The following table covers 7 point defects in crystals that contain magnesium. The gap between filled and empty levels and maximum shift of a host atom given there were calculated in VASP with r2SCAN.

```
crystal     crystal structure                                               defect  gap between filled and empty levels (eV)  max. shift of a host atom (Å)
MgCdTe2                 P-4m2                    Te interstitial, cell of 33 atoms                                      1.75                            1.4
MgHgTe2                   R3m                    Hg interstitial, cell of 29 atoms                                      0.53                            0.3
MgZn2TeSe2             Cmc2_1                         Te vacancy, cell of 23 atoms                                      1.66                            1.2
MgZnO2                 Pmc2_1                         Mg vacancy, cell of 31 atoms                                      0.02                            0.5
Mg2SiO4                spinel                         Mg vacancy, cell of 27 atoms                                      0.00                            0.1
MgGeN2                    R3m  N vacancy (next to 3 Ge and 1 Mg), cell of 27 atoms                                      0.00                            0.1
Mg2Ge            antifluorite                    Cu interstitial, cell of 25 atoms                                      0.00                            0.0
```

In the table, the Te interstitial in MgCdTe2 has the largest maximum shift of a host atom and the Cu interstitial in Mg2Ge the smallest maximum shift of a host atom, with values of 1.4 Å and 0.0 Å respectively. There is a general tendency for the maximum shift of a host atom to be larger where the gap between filled and empty levels is larger. For the Hg interstitial in MgHgTe2 and the Mg vacancy in MgZnO2 the tendency is reversed. The gap between filled and empty levels is 0.53 eV for the Hg interstitial in MgHgTe2 and 0.02 eV for the Mg vacancy in MgZnO2, while the maximum shift of a host atom is 0.3 Å and 0.5 Å, so that the maximum shift of a host atom of the Hg interstitial in MgHgTe2 is smaller despite its larger gap between filled and empty levels. The 3 crystals that contain tellurium have a mean maximum shift of a host atom of 1.0 Å, the others one of 0.2 Å.